For 12 crystals of two elements we computed the elastic constant C13 and bulk modulus at the MEAM level in LAMMPS. The results are given in the following table.

```
crystal,structure,C13 (GPa),bulk modulus (GPa)
MgAl7,R-3m,53.29,71
ZrAg,P4/nmm,87.69,103
CuAg,R-3m,111.24,133
CoCu3,R-3m,112.60,165
NiPd,WC type,115.38,185
Ni2Pd,P-3m1,118.18,187
Cu4Pt,R-3m,118.53,167
MnNi4,I4/mmm,142.38,175
CoCu,NiAs type,147.86,197
Ni2Pd,I4/mmm,154.75,187
Pd8Mo,I4/mmm,187.92,210
Ni8W,I4/mmm,196.16,233
```

The bulk modulus is highest for Ni8W (233 GPa) and lowest for MgAl7 (71 GPa). Crystals with a higher bulk modulus tend to have a higher elastic constant C13 as well, though not in every case. For NiPd against Cu4Pt it works the other way: the higher bulk modulus belongs to NiPd (185 GPa against 167 GPa), but the elastic constant C13 of NiPd is lower (115.38 GPa against 118.53 GPa). Among the 5 crystals that contain nickel, the mean bulk modulus comes to 193 GPa. The other crystals reach a mean of 149 GPa.